This table lists the surface energy and mean nearest-neighbour distance of 17 films with (111) faces, which I calculated with EAM in LAMMPS.

```
crystal     crystal structure    film  surface energy (J/m²)  mean nearest-neighbour distance (Å)
Nb(111)                   bcc   8.5 Å                  2.477                               2.6753
FePd3(111)         Cu3Au type   4.5 Å                  1.571                               2.6447
MgAg3(111)         Cu3Au type   9.4 Å                  0.743                               2.8529
Co(111)                   fcc  10.1 Å                  1.954                               2.4977
Ag3Au(111)         Cu3Au type   4.8 Å                  0.932                               2.7588
Fe3Pd(111)         Cu3Au type   4.3 Å                  1.435                               2.5624
Co3Ag(111)         Cu3Au type   4.3 Å                  1.448                               2.4788
Cu(111)                   fcc  16.5 Å                  1.181                               2.5446
Al2Pt(111)       antifluorite  13.6 Å                  1.048                               2.5349
Ag3Pt(111)         Cu3Au type   9.3 Å                  1.238                               2.7508
Ag(111)                   fcc   9.4 Å                  0.617                               2.8661
TiAg3(111)         Cu3Au type   7.1 Å                  1.026                               2.8614
Fe(111)                   bcc   4.1 Å                  2.010                               2.4406
Ta(111)                   bcc   4.8 Å                  2.551                               2.6316
Au(111)                   fcc  12.0 Å                  0.786                               2.8196
Al3Ag(111)         Cu3Au type  18.8 Å                  0.954                               2.8402
Au3Pd(111)         Cu3Au type   7.1 Å                  1.050                               2.7768
```

The surface energy ranges from 0.617 J/m² for Ag(111) up to 2.551 J/m² for Ta(111). On the whole, a higher surface energy goes with a smaller mean nearest-neighbour distance in this table. This does not hold for Nb(111) and Al2Pt(111): Nb(111) has the higher surface energy of the two, 2.477 J/m² against 1.048 J/m², and still the larger mean nearest-neighbour distance, 2.6753 Å against 2.5349 Å. I split the table into the 7 crystals that contain silver and the others. The mean surface energy is 0.994 J/m² for the first group and 1.606 J/m² for the second.